**Overview of the calculated maximum zone-centre phonon frequency without LO shift and density of crystals that contain selenium**

The maximum zone-centre phonon frequency without LO shift and density of 8 crystals that contain selenium are listed in the table below. All values were calculated with PET-OMat-S in UPET.

| crystal | max. phonon at Γ, no LO shift (cm⁻¹) | density (g/cm³) |
|---|---|---|
| BeCd2PbSe4 (Pmm2) | 509.56 | 5.6 |
| NaLi2ZrCuSe4 (P-42m) | 361.57 | 3.5 |
| Rb5CuSe3 (P-62m) | 159.76 | 3.3 |
| Sc4Se3S (Pm-3m) | 245.48 | 4.7 |
| Al2Se2S (Imm2) | 471.48 | 3.2 |
| Zn3Sn5SeS7 (P3m1) | 326.70 | 3.9 |
| Mg3Cd3SeS5 (P3m1) | 365.09 | 3.6 |
| Zr4Se3S (Pm-3m) | 212.83 | 6.6 |

The highest density in the table is found for Zr4Se3S (6.6 g/cm³), and the lowest density for Al2Se2S (3.2 g/cm³). Within this set, the maximum zone-centre phonon frequency without LO shift cannot be inferred from the density, as no clear trend connects the two. The synthesizability of these crystals is not addressed by calculations of this kind, and some are known only on paper.